## Calculated formation energy, effective electron mass, maximum atomic spin moment and band gap, crystals that contain fluorine

For 8 crystals that contain fluorine I ran r2SCAN calculations in VASP. The table gives the resulting formation energy, effective electron mass, maximum atomic spin moment and band gap.

| crystal | formation energy (eV/atom) | electron mass (mₑ) | max. spin moment of an atom (μB) | band gap (eV) |
|---|---|---|---|---|
| CaMnSbF (P4/nmm) | −1.993 | 2.10 | 4.0 | 0.680 |
| RbIn2MoF6 (Fm-3m) | −2.290 | 0.52 | 2.6 | 0.616 |
| MnTl4SnF12 (R-3m) | −2.448 | 4.60 | 2.8 | 2.814 |
| MnNiF6 (R-3) | −2.525 | 4.33 | 2.9 | 1.876 |
| NaNiF3 (cubic perovskite) | −2.530 | 2.27 | 1.7 | 3.268 |
| MoBiF6 (R-3) | −2.561 | 0.83 | 2.6 | 2.243 |
| RbNiF3 (cubic perovskite) | −2.631 | 2.40 | 1.7 | 3.135 |
| K4MgNi3F12 (Im-3m) | −2.881 | 1.76 | 1.8 | 2.387 |

The maximum atomic spin moment and the formation energy tend to rise together in this table. One exception: MnNiF6 has a larger maximum atomic spin moment than RbIn2MoF6, 2.9 μB against 2.6 μB, but its formation energy is lower, −2.525 eV/atom against −2.290 eV/atom.